For this exercise I calculated the transverse speed of sound, lattice parameter c and volume per atom of 11 crystals of space group I-4 with HSE06, running VASP 6.6.1, and collected the results in the table below.

```
crystal      transverse speed of sound (km/s)   c (Å)  volume per atom (Å³)
GaInCdSiAs4                             2.662  11.333                 24.68
AlCdAgHgTe4                             1.647  12.621                 33.03
Cd4TeSeS2                               1.798  12.210                 28.61
Al2CuAuSe4                              2.076  11.123                 23.01
Al2CuAgTe4                              2.027  12.095                 29.13
Mg2SiSnAs4                              2.672  11.333                 25.40
CaMgInAgSe4                             1.591  11.832                 29.43
Ga4Si2SeS                               3.075  11.384                 22.46
Ga2CuAgSe4                              2.111  11.148                 23.56
Cd2SiGeP4                               3.126  10.651                 21.82
Mg2SiPbP4                               2.961  11.061                 23.35
```

Of all entries, Cd2SiGeP4 has the highest transverse speed of sound, at 3.126 km/s, and CaMgInAgSe4 the lowest, at 1.591 km/s. As a rule, where the volume per atom is larger, the transverse speed of sound is lower. Not every pair fits. The transverse speed of sound of Mg2SiSnAs4 is higher than that of Al2CuAuSe4 (2.672 km/s against 2.076 km/s), although the volume per atom of Mg2SiSnAs4 is larger (25.40 Å³ against 23.01 Å³). Averaged over the 5 crystals that contain silicon, the transverse speed of sound is 2.899 km/s, against 1.875 km/s for the rest.